The values in this table are calculated degree of spin polarisation near the Fermi level and maximum atomic spin moment for 8 crystals that contain iron, obtained with PBEsol as implemented in Quantum ESPRESSO. No calculation is needed for the mean atomic mass, which follows from the formula.

```json
[
  {"crystal": "FeHS2", "structure": "Cmcm", "degree of spin polarisation (%)": 26, "mean atomic mass (u)": 30.24, "max. spin moment of an atom (μB)": 0.5},
  {"crystal": "FeTe", "structure": "rock salt", "degree of spin polarisation (%)": 78, "mean atomic mass (u)": 91.72, "max. spin moment of an atom (μB)": 2.7},
  {"crystal": "Fe2RuBiO6", "structure": "R3", "degree of spin polarisation (%)": 88, "mean atomic mass (u)": 51.77, "max. spin moment of an atom (μB)": 3.4},
  {"crystal": "FeNi3", "structure": "P2/m", "degree of spin polarisation (%)": 70, "mean atomic mass (u)": 57.98, "max. spin moment of an atom (μB)": 2.6},
  {"crystal": "Sr2FeWO6", "structure": "Fm-3m", "degree of spin polarisation (%)": 100, "mean atomic mass (u)": 51.09, "max. spin moment of an atom (μB)": 3.5},
  {"crystal": "GaFe3B", "structure": "Pm-3m", "degree of spin polarisation (%)": 71, "mean atomic mass (u)": 49.61, "max. spin moment of an atom (μB)": 1.4},
  {"crystal": "MnCr4FeB4", "structure": "P4/m", "degree of spin polarisation (%)": 2, "mean atomic mass (u)": 36.20, "max. spin moment of an atom (μB)": 1.5},
  {"crystal": "MnFe3NiPt", "structure": "Pm", "degree of spin polarisation (%)": 14, "mean atomic mass (u)": 79.37, "max. spin moment of an atom (μB)": 2.6}
]
```

Across the table, the maximum atomic spin moment tends to be larger in crystals whose degree of spin polarisation near the Fermi level is higher. GaFe3B departs from this pattern relative to MnFe3NiPt. Its degree of spin polarisation near the Fermi level is higher, 71 % against 14 %, while its maximum atomic spin moment is smaller, 1.4 μB against 2.6 μB.